# Electron affinity, ionisation energy, mean nearest-neighbour distance and band gap of films with (100) faces that contain oxygen: calculated values

Using the unnamed code with PBEsol, I calculated the electron affinity, ionisation energy, mean nearest-neighbour distance and band gap of 11 films with (100) faces that contain oxygen, and these are the values.

```
crystal      crystal structure    film  electron affinity (eV)  ionisation energy (eV)  mean nearest-neighbour distance (Å)  band gap (eV)
ThSeO(100)              P4/nmm   4.0 Å                    3.29                   6.044                                 2.51           2.76
ZrO2(100)               Pca2_1  13.1 Å                    3.70                   7.286                                 2.02           3.58
HfO2(100)               P2_1/c   5.0 Å                    3.77                   7.362                                 1.99           3.60
LuCrO3(100)               Pnma  11.0 Å                    3.59                   4.005                                 1.97           0.42
ScTaO4(100)               Cmmm  10.0 Å                    6.07                   6.342                                 1.93           0.28
GaInO3(100)               C2/m  19.1 Å                    4.97                   6.707                                 1.91           1.74
ZrTiO4(100)               Pmma   3.9 Å                    4.23                   7.131                                 1.89           2.90
GaCuO2(100)             Pna2_1   5.3 Å                    4.28                   4.740                                 1.88           0.46
GeO2(100)               rutile   6.6 Å                    6.07                   8.472                                 1.85           2.40
SiO2(100)             P4_32_12   7.5 Å                    2.37                   8.018                                 1.62           5.65
CdSO4(100)              Pmn2_1  13.0 Å                    4.68                   7.649                                 1.61           2.97
```

The ionisation energy and the band gap tend to go together: a higher ionisation energy mostly comes with a larger band gap. One exception is GeO2(100): its ionisation energy is higher than that of ZrO2(100) (8.472 eV against 7.286 eV), yet its band gap is smaller (2.40 eV against 3.58 eV). ScTaO4(100) likewise does not follow the tendency when compared with GaCuO2(100). Its ionisation energy is higher (6.342 eV versus 4.740 eV), but its band gap is smaller (0.28 eV versus 0.46 eV). The largest band gap I found is that of SiO2(100) (5.65 eV). The smallest band gap is that of ScTaO4(100) (0.28 eV).